The table below gives the calculated formation energy, volume per atom and density of 9 crystals that contain titanium, obtained with SevenNet-0 in SevenNet 0.13.0. The mean atomic mass column is derived from the formula and is not a result of the runs.

\begin{tabular}{lrrrrr}
\hline
crystal & structure & formation energy (eV/atom) & volume per atom (Å³) & density (g/cm³) & mean atomic mass (u) \\
\hline
Hf2TiNb2N5 & Immm & -1.4768 & 11.082 & 9.90 & 66 \\
TiIn3 & Imm2 & -0.0807 & 22.375 & 7.28 & 98 \\
Ti2Cu3 & P4/nmm & -0.1467 & 13.820 & 6.88 & 57 \\
TiPbSeO2 & Pmm2 & -1.7349 & 18.424 & 6.60 & 73 \\
Ba3ZrTi2O9 & Pmm2 & -3.1738 & 14.222 & 5.78 & 50 \\
Ti2O & CdI2 type & -1.8538 & 12.334 & 5.01 & 37 \\
BaCaTi2O6 & I-42m & -3.1141 & 12.387 & 4.95 & 37 \\
ZrTiSi4 & P2/c & -0.5854 & 15.364 & 4.53 & 42 \\
TiSi2SnO8 & P-4m2 & -2.4972 & 21.882 & 2.22 & 29 \\
\hline
\end{tabular}

- Crystals with a higher density tend to have a higher mean atomic mass as well.
- Not every pair fits. Ti2O has a density of 5.01 g/cm³ and ZrTiSi4 one of 4.53 g/cm³, yet the mean atomic mass of Ti2O (37 u) is lower than that of ZrTiSi4 (42 u).
- With a volume per atom of 15.364 Å³ against 12.334 Å³ for Ti2O, ZrTiSi4 ends up less dense even though its atoms are heavier.
- The mean density is 4.91 g/cm³ for the 5 crystals that contain oxygen and 7.15 g/cm³ for the others.